### Crystals of space group Cmcm that contain oxygen: band gaps

The table below lists the band gaps of 13 crystals of space group Cmcm that contain oxygen, calculated with WC in GPAW 26.7.0. The crystal structures were relaxed beforehand with PBEsol. The mean atomic mass is not a product of the calculations. It is fixed by the chemical formula.

\begin{tabular}{lrr}
\hline
crystal & mean atomic mass (u) & band gap (eV) \\
\hline
Li4TiO4 & 16 & 4.69 \\
Li4GeO4 & 18 & 4.23 \\
Li4ZrO4 & 20 & 4.35 \\
VFeO4 & 28 & 0.00 \\
NaNbO3 & 33 & 1.79 \\
NbFeO4 & 35 & 0.00 \\
Ga2O3 & 37 & 1.39 \\
NaSbO3 & 39 & 1.03 \\
SrZrO3 & 45 & 3.55 \\
NaTaO3 & 50 & 2.39 \\
Y3TaO7 & 51 & 3.46 \\
MgHf2O5 & 58 & 4.88 \\
SrHfO3 & 63 & 3.97 \\
\hline
\end{tabular}

The mean atomic mass and the band gap do not appear to be related in any clear way here.